## Crystals of space group P4_2/mnm: mean nearest-neighbour distance and transverse speed of sound

Here are mean nearest-neighbour distance and transverse speed of sound for 6 crystals of space group P4_2/mnm. None of these are measured. They were calculated with SevenNet-0 in SevenNet.

| crystal | mean nearest-neighbour distance (Å) | transverse speed of sound (km/s) |
|---|---|---|
| Li3AgO3 | 1.9642 | 2.861 |
| CaTa2O6 | 2.0350 | 3.149 |
| SnO2 | 2.0917 | 3.418 |
| GeO2 | 1.9002 | 4.404 |
| TiO2 | 1.9633 | 4.740 |
| SiO2 | 1.7754 | 7.083 |

As a rule, a higher transverse speed of sound comes with a smaller mean nearest-neighbour distance. The rule is not strict. SnO2 and Li3AgO3 are one exception. The transverse speed of sound of SnO2 is higher (3.418 km/s against 2.861 km/s). But its mean nearest-neighbour distance is larger (2.0917 Å against 1.9642 Å). The largest mean nearest-neighbour distance in the table belongs to SnO2. The smallest belongs to SiO2.